Table of longitudinal speed of sound and entropy at 298 K for a set of crystals that contain bromine

We ran PBEsol calculations in VASP 6.6.1 for 18 crystals that contain bromine. The table gives the resulting longitudinal speed of sound and entropy at 298 K for each of them.

```json
[
  {"crystal": "TlBr", "structure": "rock salt", "longitudinal speed of sound (km/s)": 2.1, "entropy at 298 K (J/(K·mol of atoms))": 60.87},
  {"crystal": "CsBr", "structure": "CsCl type", "longitudinal speed of sound (km/s)": 2.5, "entropy at 298 K (J/(K·mol of atoms))": 57.10},
  {"crystal": "CsRbBr2", "structure": "P4/mmm", "longitudinal speed of sound (km/s)": 2.4, "entropy at 298 K (J/(K·mol of atoms))": 56.98},
  {"crystal": "Cs3BrCl2", "structure": "P-3m1", "longitudinal speed of sound (km/s)": 2.7, "entropy at 298 K (J/(K·mol of atoms))": 53.35},
  {"crystal": "AgBr", "structure": "rock salt", "longitudinal speed of sound (km/s)": 3.1, "entropy at 298 K (J/(K·mol of atoms))": 51.77},
  {"crystal": "RbK3Br4", "structure": "Pm-3m", "longitudinal speed of sound (km/s)": 2.9, "entropy at 298 K (J/(K·mol of atoms))": 49.98},
  {"crystal": "Rb4BrCl3", "structure": "Pm-3m", "longitudinal speed of sound (km/s)": 3.0, "entropy at 298 K (J/(K·mol of atoms))": 49.54},
  {"crystal": "SrBr2", "structure": "fluorite", "longitudinal speed of sound (km/s)": 3.3, "entropy at 298 K (J/(K·mol of atoms))": 46.78},
  {"crystal": "K2BrCl", "structure": "P4/mmm", "longitudinal speed of sound (km/s)": 3.4, "entropy at 298 K (J/(K·mol of atoms))": 45.31},
  {"crystal": "CaBr2", "structure": "Pnnm", "longitudinal speed of sound (km/s)": 3.2, "entropy at 298 K (J/(K·mol of atoms))": 45.23},
  {"crystal": "Na4IBr3", "structure": "Pm-3m", "longitudinal speed of sound (km/s)": 3.2, "entropy at 298 K (J/(K·mol of atoms))": 45.23},
  {"crystal": "Ba3SrBr2N2", "structure": "Pm", "longitudinal speed of sound (km/s)": 3.7, "entropy at 298 K (J/(K·mol of atoms))": 41.74},
  {"crystal": "Na4Br3Cl", "structure": "Pm-3m", "longitudinal speed of sound (km/s)": 3.6, "entropy at 298 K (J/(K·mol of atoms))": 41.55},
  {"crystal": "BaSrBrN", "structure": "P2/m", "longitudinal speed of sound (km/s)": 3.9, "entropy at 298 K (J/(K·mol of atoms))": 40.44},
  {"crystal": "SrCaBrN", "structure": "P2/m", "longitudinal speed of sound (km/s)": 4.9, "entropy at 298 K (J/(K·mol of atoms))": 32.89},
  {"crystal": "RbBrO3", "structure": "R3m", "longitudinal speed of sound (km/s)": 3.1, "entropy at 298 K (J/(K·mol of atoms))": 31.28},
  {"crystal": "KBrO3", "structure": "R3m", "longitudinal speed of sound (km/s)": 3.5, "entropy at 298 K (J/(K·mol of atoms))": 30.04},
  {"crystal": "Sr4H4BrCl3", "structure": "I4mm", "longitudinal speed of sound (km/s)": 4.4, "entropy at 298 K (J/(K·mol of atoms))": 26.85}
]
```

- As a rule, though not without exceptions, a crystal with a higher longitudinal speed of sound in this table has a lower entropy at 298 K.
- Compare K2BrCl with RbBrO3: the longitudinal speed of sound is higher for K2BrCl (3.4 km/s against 3.1 km/s), while the entropy at 298 K is higher (45.31 J/(K·mol of atoms) against 31.28 J/(K·mol of atoms)).
- Of all the crystals, 3 contain caesium. Their mean entropy at 298 K is 55.81 J/(K·mol of atoms), against 42.63 J/(K·mol of atoms) for the remaining ones.
- TlBr stands out with the highest entropy at 298 K in the table (60.87 J/(K·mol of atoms)), and Sr4H4BrCl3 has the lowest entropy at 298 K (26.85 J/(K·mol of atoms)).